**Summary of density of states near the Fermi level and defect formation energy for point defects in crystals that contain iridium**

We calculated the density of states near the Fermi level and defect formation energy of 16 point defects in crystals that contain iridium with r2SCAN, using VASP, and the results are given below.

```
crystal      crystal structure                                                      defect  DOS within 0.4 eV of the Fermi level (states/eV per atom)  defect formation energy (eV)
Ir                         fcc                           Ir interstitial, cell of 28 atoms                                                       0.90                          11.3
Ti6Al16Ir7               Fm-3m           Ti-on-Ir antisite (site 2 of 2), cell of 29 atoms                                                       0.54                           3.9
TiIr2WO8                  Immm         O vacancy (next to 2 Ir and 1 Ti), cell of 23 atoms                                                       0.30                           3.9
Zr2PtIr3Si4              P-4m2                                Zr vacancy, cell of 29 atoms                                                       0.40                           3.6
Al2RhIr                 P4/mmm                         Al-on-Rh antisite, cell of 32 atoms                                                       0.30                           2.8
Ti4Ni3IrSi4                 Pm                  Ni vacancy (site 1 of 3), cell of 23 atoms                                                       0.63                           2.6
Ir2P              antifluorite                            P interstitial, cell of 25 atoms                                                       0.22                           2.5
Nb3Ir                    Pm-3n                            C interstitial, cell of 33 atoms                                                       0.72                           1.9
Zr2Ir                   I4/mcm                         Zr-on-Ir antisite, cell of 24 atoms                                                       1.04                           1.2
HfTiIr2Si4                  Pm                                Hf vacancy, cell of 31 atoms                                                       0.47                           1.2
AlIr3               Cu3Au type                         Al-on-Ir antisite, cell of 32 atoms                                                       0.88                           0.4
TiIrSi2                 Pmc2_1  Si vacancy (next to 4 Ir, 2 Si and 3 Ti), cell of 31 atoms                                                       0.55                           0.3
IrRe3                   I4/mmm           Ir-on-Re antisite (site 1 of 2), cell of 32 atoms                                                       0.74                           0.3
Be2AlGaIr4                R-3m                         Be-on-Ga antisite, cell of 32 atoms                                                       0.34                           0.2
In2Ir             antifluorite                           Ir interstitial, cell of 25 atoms                                                       0.41                          −0.1
AlIr                      R-3m                         Al-on-Ir antisite, cell of 32 atoms                                                       0.51                          −0.5
```

Of all entries, the defect formation energy was highest for the Ir interstitial in Ir (11.3 eV) and lowest for the Al-on-Ir antisite in AlIr (−0.5 eV). Across the table, the defect formation energy gave no clear indication of the density of states near the Fermi level. All defects were treated as neutral, with energies referred to exchange of atoms with the pure elements.